# Calculated density, volume per atom and minimum direct gap of crystals of space group Immm that contain oxygen

I used VASP with LDA to calculate the density, volume per atom and minimum direct gap of 8 crystals of space group Immm that contain oxygen. The table collects the results. I did not calculate the mean atomic mass. It follows directly from the formula of each crystal.

| crystal | density (g/cm³) | volume per atom (Å³) | minimum direct gap (eV) | mean atomic mass (u) |
|---|---|---|---|---|
| AlO | 2.91 | 12.3 | 2.0 | 21.49 |
| Na2NiO2 | 3.91 | 11.6 | 1.1 | 27.33 |
| Si3GeO8 | 4.88 | 8.1 | 3.9 | 23.74 |
| GaO | 5.46 | 13.0 | 2.0 | 42.86 |
| SiGe3O8 | 5.87 | 8.8 | 2.6 | 31.16 |
| SiGe2SnO8 | 6.04 | 9.6 | 2.1 | 35.00 |
| Hf2SiSnO8 | 8.00 | 10.9 | 2.1 | 52.65 |
| Zr2HfO6 | 8.01 | 10.5 | 3.6 | 50.77 |

No crystal here has a density above that of Zr2HfO6 (8.01 g/cm³) or below that of AlO (2.91 g/cm³). Where the density is higher, the mean atomic mass tends to be higher too. The tendency does not hold for Si3GeO8 and Na2NiO2. The density of Si3GeO8 is higher (4.88 g/cm³ against 3.91 g/cm³), but its mean atomic mass (23.74 u) is lower than that of Na2NiO2 (27.33 u). Na2NiO2 is less dense than Si3GeO8 even though its atoms are heavier. The reason is that they take up more room, with a volume per atom of 11.6 Å³ against 8.1 Å³.